This table covers 15 crystals that contain tellurium. For each it gives formation energy, density of states near the Fermi level and volume per atom, as calculated with PBE+D3(BJ) using VASP.

```
crystal      structure  formation energy (eV/atom)  DOS within 0.2 eV of the Fermi level (states/eV per atom)  volume per atom (Å³)
Tl2GePbTe2         R3m                       0.095                                                      0.161                35.478
Cd2Sn2TeS3        P3m1                      -0.400                                                      0.065                29.355
BPTe4             I222                       0.313                                                      0.290                27.881
ZrHfTiTe6         P3m1                      -0.793                                                      0.380                27.265
GaCuSb2Te5        P3m1                      -0.105                                                      0.297                26.921
LuTe           WC type                      -1.173                                                      0.986                26.758
LuTe         rock salt                      -1.140                                                      0.531                26.501
GeSnTe2S2           Pm                      -0.170                                                      0.365                25.217
GeSnTeSe3         P3m1                      -0.191                                                      0.360                25.216
HfTeS             P3m1                      -1.243                                                      0.227                25.119
Al2Te2Se          R-3m                      -0.427                                                      0.284                24.622
TiPd2Te4Se2       P3m1                      -0.421                                                      0.523                22.991
VTeSe              R3m                      -0.488                                                      0.438                21.499
Os2TeSe3          P3m1                       0.173                                                      0.738                21.221
Pt2TeSe2S           Pm                      -0.379                                                      0.260                20.427
```

The density of states near the Fermi level and the formation energy show no clear relation here. The density of states near the Fermi level of LuTe (rock salt) (0.531 states/eV per atom) is close to that of TiPd2Te4Se2 (0.523 states/eV per atom). The formation energy, though, is -1.140 eV/atom for LuTe (rock salt) and -0.421 eV/atom for TiPd2Te4Se2.